This page collects calculated band gaps for 7 crystals of space group I-42d. The calculations were carried out in VASP at the r2SCAN0 level. The crystal structures had been relaxed with r2SCAN before these calculations. The mean atomic mass is derived from the formula of each crystal rather than calculated.

```
crystal,band gap (eV),mean atomic mass (u)
InCuSe2,1.57,84
ZnSnAs2,1.60,83
InAgSe2,1.76,95
CuInS2,2.08,61
AlInAs2,2.43,73
AgGaS2,3.21,60
InAlN2,3.52,42
```

Among the listed crystals, the band gap is largest for InAlN2, at 3.52 eV, and smallest for InCuSe2, at 1.57 eV. In general, the mean atomic mass is lower where the band gap is larger. InAgSe2 and InCuSe2 go against this. Although the band gap of InAgSe2 (1.76 eV) is larger than that of InCuSe2 (1.57 eV), a higher mean atomic mass is obtained for InAgSe2: 95 u against 84 u.